**Calculated band gap, Poisson's ratio and elastic constant C11 of crystals that contain fluorine**

Calculated values of band gap, Poisson's ratio and elastic constant C11 are given for 7 crystals that contain fluorine. All calculations were carried out in VASP 6.6.1 at the PBEsol level.

| crystal | structure | band gap (eV) | Poisson's ratio | C11 (GPa) |
|---|---|---|---|---|
| In2SiF6 | Fm-3m | 3.645 | 0.422 | 32.0 |
| Ag2F | CdI2 type | 0.000 | 0.397 | 129.3 |
| KFeF3 | cubic perovskite | 0.000 | 0.336 | 131.8 |
| BaSrMn2F12 | R-3m | 2.232 | 0.314 | 89.3 |
| LiSbF6 | Fm-3m | 4.831 | 0.285 | 60.8 |
| CsMgF3 | cubic perovskite | 6.879 | 0.258 | 110.7 |
| LiMgAlF6 | P312 | 7.663 | 0.247 | 162.7 |

In general, the Poisson's ratio is lower where the band gap is larger. A counterexample is In2SiF6, whose band gap (3.645 eV) is larger than that of KFeF3 (0.000 eV) but whose Poisson's ratio (0.422) is higher than the value for KFeF3 (0.336). The Poisson's ratios range from 0.247 for LiMgAlF6 to 0.422 for In2SiF6.